## Comparing refractive index, formation energy, effective electron mass and band gap across crystals that contain lithium

For 16 crystals that contain lithium, the refractive index, formation energy, effective electron mass and band gap were calculated with r2SCAN. The calculations were done in the unnamed plane-wave code. The table shows the results.

| crystal | long-wavelength refractive index | formation energy (eV/atom) | electron mass (mₑ) | band gap (eV) |
|---|---|---|---|---|
| Li4Zn4AsP3 (P-43m) | 3.013 | -0.645 | 0.3 | 1.3 |
| Li2YSbTeSe3 (Pm) | 2.970 | -1.234 | 0.3 | 1.3 |
| LiNbO2 (P6_3/mmc) | 2.874 | -2.610 | 1.7 | 1.8 |
| LiTaCu2Se4 (P-42m) | 2.272 | -0.794 | 1.0 | 1.7 |
| LiTa2AgO6 (R3) | 2.271 | -2.562 | 1.0 | 2.8 |
| KLiTa2O6 (Fm-3m) | 2.191 | -2.848 | 0.4 | 2.7 |
| Li2Ga2SeS3 (C2) | 2.184 | -1.172 | 0.3 | 3.4 |
| Li4HN (I4_1/a) | 2.144 | -0.459 | 0.5 | 2.5 |
| LiAlS2 (P6_3/mmc) | 2.130 | -1.234 | 0.5 | 2.4 |
| LiMg2InS4 (I-42m) | 2.039 | -1.407 | 0.3 | 3.3 |
| LiMg2GaS4 (I-42m) | 2.022 | -1.434 | 0.3 | 3.9 |
| Na3LiNb4O12 (C2) | 1.913 | -2.699 | 3.0 | 4.2 |
| KNaLi6Pb2O8 (P1) | 1.897 | -1.668 | 0.5 | 2.0 |
| LiSbO3 (R-3) | 1.830 | -1.824 | 0.4 | 3.8 |
| LiAgCl2 (Pmn2_1) | 1.720 | -1.333 | 0.4 | 2.9 |
| NaLi2TaSe3S (Cm) | 1.689 | -1.215 | 1.5 | 3.0 |

Most crystals with a higher refractive index show a smaller band gap. This does not have to hold for every pair. One exception can be seen when Li2Ga2SeS3 is compared with KNaLi6Pb2O8. Li2Ga2SeS3 has the higher refractive index, 2.184 against 1.897. But its band gap is larger, 3.4 eV against 2.0 eV.

The tendency also fails for LiMg2GaS4 and LiAgCl2. LiMg2GaS4 has a refractive index of 2.022, while LiAgCl2 has 1.720. So LiMg2GaS4 has the higher refractive index. Its band gap is larger, though, with 3.9 eV against 2.9 eV for LiAgCl2. The refractive index of Na3LiNb4O12 (1.913) is almost equal to that of KNaLi6Pb2O8 (1.897). Yet the band gap differs clearly, with 4.2 eV for Na3LiNb4O12 and 2.0 eV for KNaLi6Pb2O8. Of all crystals in the table, Li4Zn4AsP3 has the highest refractive index, at 3.013. NaLi2TaSe3S has the lowest refractive index, at 1.689.